**Density and mean nearest-neighbour distance computed for a set of crystals that contain cadmium**

Computed values of the density and mean nearest-neighbour distance are given for 12 crystals that contain cadmium. We used rMS-RPBEl within VASP 6.6.1. The mean atomic mass is not a computed result. It follows directly from the chemical formula.

| crystal | density (g/cm³) | mean atomic mass (u) | mean nearest-neighbour distance (Å) |
|---|---|---|---|
| Cd3HgO4 (Pm-3m) | 9.0 | 75.2 | 2.4064 |
| CdTe (zinc blende) | 5.6 | 120.0 | 2.8543 |
| CdHg3O4 (Pm-3m) | 11.1 | 97.3 | 2.4418 |
| Zn5CdTe6 (P31m) | 5.6 | 100.4 | 2.6702 |
| CdPbSe2 (P4/mmm) | 7.4 | 119.4 | 2.9885 |
| CdSe (rock salt) | 6.8 | 95.7 | 2.8615 |
| Be5CdTe6 (P31m) | 5.2 | 76.9 | 2.4889 |
| CdSiAs2 (I-42d) | 4.9 | 72.6 | 2.4520 |
| MgCdS2 (P3m1) | 3.4 | 50.2 | 2.5043 |
| CdHgO2 (P4/mmm) | 10.0 | 86.2 | 2.4140 |
| CdTe (rock salt) | 7.1 | 120.0 | 3.0417 |
| CdO (rock salt) | 7.8 | 64.2 | 2.3877 |

At 3.0417 Å, CdTe (rock salt) shows the largest mean nearest-neighbour distance of the set. CdO shows the smallest, with 2.3877 Å. In most cases, the crystals with a larger mean nearest-neighbour distance also have a higher mean atomic mass. Compare MgCdS2 with CdHgO2. The mean nearest-neighbour distance is larger for MgCdS2 (2.5043 Å against 2.4140 Å). The mean atomic mass is lower for MgCdS2 (50.2 u against 86.2 u).